### Maximum shift of a host atom, gap between filled and empty levels and defect formation energy of point defects in crystals that contain carbon

This table covers 8 point defects in crystals that contain carbon. For each, the maximum shift of a host atom, gap between filled and empty levels and defect formation energy were computed with r2SCAN+rVV10. The unnamed code was used.

```
crystal,crystal structure,defect,max. shift of a host atom (Å),gap between filled and empty levels (eV),defect formation energy (eV)
SnC,P6_3mc,"Sn-on-C antisite (site 1 of 3), cell of 48 atoms",0.5,0.000,4.9
Na2PtC2,P-3m1,"C vacancy, cell of 29 atoms",0.3,0.346,4.0
Y2CS,R-3m,"Cu interstitial, cell of 29 atoms",0.2,0.000,2.3
SiC4,R-3m,"Si vacancy, cell of 69 atoms",0.2,0.065,6.1
C,Fmmm,"O interstitial, cell of 49 atoms",0.2,0.000,1.6
CaC2,I4/mmm,"Ca vacancy, cell of 47 atoms",0.1,0.034,9.1
GeSiC2,P-6m2,"Ge vacancy, cell of 35 atoms",0.1,0.000,7.5
K2PdC2,P-3m1,"Pd vacancy, cell of 29 atoms",0.1,1.690,1.5
```

The defect formation energy ranges from 1.5 eV for the Pd vacancy in K2PdC2 to 9.1 eV for the Ca vacancy in CaC2. Between gap between filled and empty levels and defect formation energy, no clear connection appears in this table.